### Calculated volume per atom and maximum zone-centre phonon frequency without LO shift for crystals that contain aluminium

This table contains 15 crystals that contain aluminium with their volume per atom and maximum zone-centre phonon frequency without LO shift, calculated with PET-OMAD-S in UPET 0.3.1. The column for mean atomic mass is computed from the formula alone. These calculations do not show whether all of these crystals can be made. Some exist only on paper.

```
crystal,structure,volume per atom (Å³),mean atomic mass (u),"max. phonon at Γ, no LO shift (cm⁻¹)"
Hf2AlGa,Cmmm,18.1,113.42,315
AlGa3Bi2As2,Cmm2,27.0,100.49,314
TiAlWMo,F-43m,15.3,88.66,339
AlGa4Sb4N,R3m,24.5,80.69,572
Al2In2SbAs2N,Pmm2,22.5,71.15,460
ScAlInAs3,Imm2,26.2,68.59,342
LaAl2,cubic Laves,21.6,64.29,306
Na4AlAgSn2,C2/m,26.0,58.03,347
Al6Se7,P2_1/m,20.5,54.98,423
AlGa2P3,Cc,20.2,43.23,428
Sc3AlInN5,R3m,10.9,34.67,675
Sc2AlGaN4,C2/m,10.0,30.33,655
YAlB2N4,R3m,9.5,24.19,1100
TiAl3C3,P6_3/mmc,10.9,23.55,841
AlC,P6_3/mmc,11.4,19.50,659
```

The largest value of volume per atom belongs to AlGa3Bi2As2 (27.0 Å³), the smallest to YAlB2N4 (9.5 Å³). A larger volume per atom mostly goes with a lower maximum zone-centre phonon frequency without LO shift. AlGa4Sb4N and TiAlWMo do not follow this tendency. The volume per atom of AlGa4Sb4N is larger (24.5 Å³ vs. 15.3 Å³), yet its maximum zone-centre phonon frequency without LO shift is higher than that of TiAlWMo (572 cm⁻¹ vs. 339 cm⁻¹). A further exception is Al2In2SbAs2N, which has the larger volume per atom (22.5 Å³ against 18.1 Å³ for Hf2AlGa), yet its maximum zone-centre phonon frequency without LO shift is higher than that of Hf2AlGa (460 cm⁻¹ against 315 cm⁻¹). For the 3 entries that contain arsenic, the mean volume per atom is 25.2 Å³. It is 16.6 Å³ for all other entries.